# Calculated static permittivity, effective electron mass, electronic permittivity and minimum direct gap of crystals of three elements

In the following table I have gathered the static permittivity, effective electron mass, electronic permittivity and minimum direct gap of 8 crystals of three elements, which were obtained from PBEsol calculations carried out in VASP 6.6.1.

| crystal | structure | static relative permittivity | electron mass (mₑ) | electronic relative permittivity | minimum direct gap (eV) |
|---|---|---|---|---|---|
| LiBO2 | P2_1/c | 5.4 | 0.63 | 2.654 | 5.519 |
| SrCO3 | Pnma | 7.7 | 1.01 | 2.822 | 4.371 |
| MgSiO3 | R-3c | 20.2 | 0.36 | 3.288 | 3.739 |
| Cs2HgSe2 | Pbam | 7.5 | 0.41 | 4.284 | 1.894 |
| Sr4SeS3 | Pm-3m | 11.8 | 0.39 | 5.004 | 2.205 |
| NaSrAs | half-Heusler | 10.3 | 0.17 | 6.550 | 1.483 |
| RbInTe2 | I4/mcm | 10.9 | 0.28 | 7.518 | 1.301 |
| AlInS3 | R3c | 18.1 | 0.14 | 8.310 | 1.733 |

The two ends of the range of effective electron mass are SrCO3, with the largest effective electron mass of 1.01 mₑ, and AlInS3, with the smallest effective electron mass of 0.14 mₑ. There is a tendency in the table for a larger effective electron mass to go together with a lower electronic permittivity, even if not every crystal fits it. When SrCO3 and LiBO2 are compared, the tendency is reversed: SrCO3 has the larger effective electron mass, 1.01 mₑ against 0.63 mₑ, yet its electronic permittivity is higher, 2.822 against 2.654. Among the 3 crystals that contain oxygen, the effective electron mass averages 0.67 mₑ, whereas the other crystals average 0.28 mₑ.